### Calculated band gaps for crystals that contain oxygen

The table below gives the band gaps of 13 crystals that contain oxygen, calculated with optB86b-vdW in VASP 6.6.1. Note on method: the structures were relaxed with r2SCAN ahead of, and independently of, the calculations reported here. The mean atomic mass listed here requires no calculation beyond averaging the atomic masses in the formula.

```
crystal             mean atomic mass (u)  band gap (eV)
LaNbAlPbO6 (F-43m)                  56.2           0.00
BaMoO4 (I4_1/a)                     49.5           4.09
Ta3WO8 (Cmmm)                       71.2           0.00
ZrAl2O5 (Cmcm)                      28.1           4.80
CaHf2PbO6 (I-42m)                   70.0           3.43
YScAl2O6 (Imm2)                     28.4           3.82
AlHO2 (Pmn2_1)                      15.0           6.11
GaHO2 (Pmn2_1)                      25.7           3.43
Ca2Nb2O7 (C2/m)                     34.4           4.11
Y2TaNbO8 (C2)                       48.3           3.66
BPO4 (I-4)                          17.6           7.54
BiSbSeO2 (Cmmm)                     88.3           0.00
ZnCdO2 (P3m1)                       52.4           0.00
```

Although the mean atomic mass of Ta3WO8 (71.2 u) is close to that of CaHf2PbO6 (70.0 u), their band gaps differ markedly: 0.00 eV against 3.43 eV. Taken as a whole, the table suggests that a smaller band gap usually accompanies a higher mean atomic mass. An exception is BaMoO4 compared with GaHO2: although the mean atomic mass of BaMoO4 is higher (49.5 u against 25.7 u), its band gap is larger (4.09 eV against 3.43 eV). In the same way, although the mean atomic mass of CaHf2PbO6 (70.0 u) is higher than that of ZnCdO2 (52.4 u), the band gap of CaHf2PbO6 (3.43 eV) is larger than that of ZnCdO2 (0.00 eV).